# Exercise on crystals that contain gadolinium: Poisson's ratio and density

Using VASP at the PBEsol level, we computed the Poisson's ratio and density of 7 crystals that contain gadolinium. The table collects these results.

```
crystal  structure  Poisson's ratio  density (g/cm³)
LiGd     CsCl type           0.2466            5.446
GdMg     CsCl type           0.2790            5.582
GdY2N3       P-3m1           0.2061            7.190
GdS      rock salt           0.2595            7.463
Gd2O3        P-4m2           0.3197            7.561
GdZn     CsCl type           0.3018            8.355
GdCu     CsCl type           0.3050            8.965
```

Compare the Poisson's ratio with the density: where one is higher, the other is usually higher too. The tendency does not hold for LiGd and GdY2N3. The Poisson's ratio of LiGd is higher, 0.2466 against 0.2061, but its density, 5.446 g/cm³, is lower than that of GdY2N3, 7.190 g/cm³. The density ranges from 5.446 g/cm³ for LiGd to 8.965 g/cm³ for GdCu.